## Maximum gap near the Fermi level and distance to the site's neighbours of point defects in crystals that contain indium

Collected below are 16 point defects in crystals that contain indium and their maximum gap near the Fermi level and distance to the site's neighbours, each value the result of an r2SCAN calculation in VASP.

```json
[
  {"crystal": "NbInO4", "crystal structure": "P2/c", "defect": "Ti-doped, cell of 24 atoms", "max. gap near the Fermi level (eV)": 3.6, "mean distance to neighbours (Å)": 1.98},
  {"crystal": "AlGa4InP6", "crystal structure": "R3", "defect": "Si-doped, cell of 24 atoms", "max. gap near the Fermi level (eV)": 1.6, "mean distance to neighbours (Å)": 2.27},
  {"crystal": "Al3GaIn2N6", "crystal structure": "P3m1", "defect": "S-doped, cell of 36 atoms", "max. gap near the Fermi level (eV)": 1.1, "mean distance to neighbours (Å)": 2.30},
  {"crystal": "Al5InAs6", "crystal structure": "Cm", "defect": "Si-doped, cell of 24 atoms", "max. gap near the Fermi level (eV)": 1.1, "mean distance to neighbours (Å)": 2.43},
  {"crystal": "Al2In2AsP3", "crystal structure": "Pm", "defect": "Si-doped, cell of 32 atoms", "max. gap near the Fermi level (eV)": 1.0, "mean distance to neighbours (Å)": 2.48},
  {"crystal": "InAg2BiS4", "crystal structure": "Pmn2_1", "defect": "12.5% Cl", "max. gap near the Fermi level (eV)": 1.0, "mean distance to neighbours (Å)": 2.86},
  {"crystal": "Sc3InN4", "crystal structure": "C2/m", "defect": "Al-doped, cell of 32 atoms", "max. gap near the Fermi level (eV)": 1.0, "mean distance to neighbours (Å)": 2.17},
  {"crystal": "AlGa3InAs5", "crystal structure": "Imm2", "defect": "10% Si", "max. gap near the Fermi level (eV)": 0.9, "mean distance to neighbours (Å)": 2.41},
  {"crystal": "AlInSbP", "crystal structure": "R3m", "defect": "S-doped, cell of 28 atoms", "max. gap near the Fermi level (eV)": 0.9, "mean distance to neighbours (Å)": 2.57},
  {"crystal": "InAlSb2", "crystal structure": "P3m1", "defect": "11.1% Zn", "max. gap near the Fermi level (eV)": 0.9, "mean distance to neighbours (Å)": 2.64},
  {"crystal": "GaInTe2", "crystal structure": "–", "defect": "11.1% Ge, sheet", "max. gap near the Fermi level (eV)": 0.8, "mean distance to neighbours (Å)": 2.76},
  {"crystal": "Y2Sc5InN8", "crystal structure": "C222", "defect": "10% Ti", "max. gap near the Fermi level (eV)": 0.8, "mean distance to neighbours (Å)": 2.20},
  {"crystal": "GaIn3Se3S", "crystal structure": "–", "defect": "16.7% Pb, sheet", "max. gap near the Fermi level (eV)": 0.8, "mean distance to neighbours (Å)": 2.83},
  {"crystal": "GaIn3P4", "crystal structure": "R3m", "defect": "Cd-doped, cell of 32 atoms", "max. gap near the Fermi level (eV)": 0.8, "mean distance to neighbours (Å)": 2.53},
  {"crystal": "InAs", "crystal structure": "zinc blende", "defect": "12.5% Re", "max. gap near the Fermi level (eV)": 0.4, "mean distance to neighbours (Å)": 2.43},
  {"crystal": "GaIn5N6", "crystal structure": "P31m", "defect": "Zn-doped, cell of 36 atoms", "max. gap near the Fermi level (eV)": 0.4, "mean distance to neighbours (Å)": 2.09}
]
```

- In this table, distance to the site's neighbours and maximum gap near the Fermi level show no clear relation to each other.
- For distance to the site's neighbours, the 4 crystals that contain nitrogen average 2.19 Å, against 2.52 Å for the others.
- Looking at distance to the site's neighbours alone, InAg2BiS4 with 12.5% Cl leads with 2.86 Å, and Ti-doped NbInO4 trails with 1.98 Å.